Listed below are 10 crystals of two elements together with their formation energy and density. These values were obtained from calculations with PET-OMAD-S performed in UPET 0.3.1.

| crystal | formation energy (eV/atom) | density (g/cm³) |
|---|---|---|
| BaSn5 (P6/mmm) | -0.36 | 6.96 |
| CdAg (CsCl type) | -0.07 | 10.10 |
| InCd (P4/nmm) | 0.02 | 8.10 |
| Sn5Bi3 (R3m) | 0.02 | 8.45 |
| Si2Sn (P-3m1) | 0.16 | 4.02 |
| TiH2 (fluorite) | -0.60 | 3.96 |
| Nb5As4 (I4/m) | -0.65 | 7.67 |
| Ge9Sn (R3m) | 0.03 | 5.35 |
| Te5Se3 (Pm-3m) | 0.03 | 6.63 |
| Cu2Pt (P-3m1) | -0.09 | 13.90 |

No clear relation between the density and the formation energy was evident in this table.